## Mean nearest-neighbour distance and elastic constant C33 of crystals of space group R3

I run MACE-MPA-0 calculations in MACE for 16 crystals of space group R3, and the table shows the resulting mean nearest-neighbour distance and elastic constant C33. The column with the mean atomic mass needs no calculation beyond the formula. Calculations of this kind cannot show that all of these crystals can be made. Some of them exist only on paper.

| crystal | mean atomic mass (u) | mean nearest-neighbour distance (Å) | C33 (GPa) |
|---|---|---|---|
| Co8Si7Ge | 46.3 | 2.3178 | 416.5 |
| Li2TaPO6 | 32.2 | 1.8119 | 330.4 |
| LaYCr2O6 | 42.8 | 2.0673 | 210.4 |
| TiIn3O6 | 48.8 | 2.0759 | 199.1 |
| Pt4SbAs7 | 118.9 | 2.4946 | 198.0 |
| Fe3MoGe4 | 69.3 | 2.3846 | 196.2 |
| ScGa2BiO6 | 48.9 | 2.0200 | 183.9 |
| MgCdSn2O6 | 47.0 | 2.0886 | 181.8 |
| YAlGaInO6 | 39.6 | 1.9860 | 172.2 |
| La2GaInO6 | 55.8 | 2.1347 | 164.0 |
| ScAl2InS6 | 40.6 | 2.4547 | 138.6 |
| LaRu2BiO6 | 64.6 | 2.1291 | 117.9 |
| ZnGeBi2O6 | 65.2 | 2.0275 | 115.9 |
| AlBi3O6 | 75.0 | 2.0758 | 92.4 |
| MnSnS3 | 54.0 | 2.5300 | 61.7 |
| RbLiNb2O6 | 37.4 | 2.0228 | 32.5 |

Here the elastic constant C33 and the mean atomic mass seem unrelated, at least in any way the table makes clear. Nearly the same mean atomic mass, 46.3 u for Co8Si7Ge and 47.0 u for MgCdSn2O6, comes here with clearly different values of elastic constant C33: 416.5 GPa and 181.8 GPa.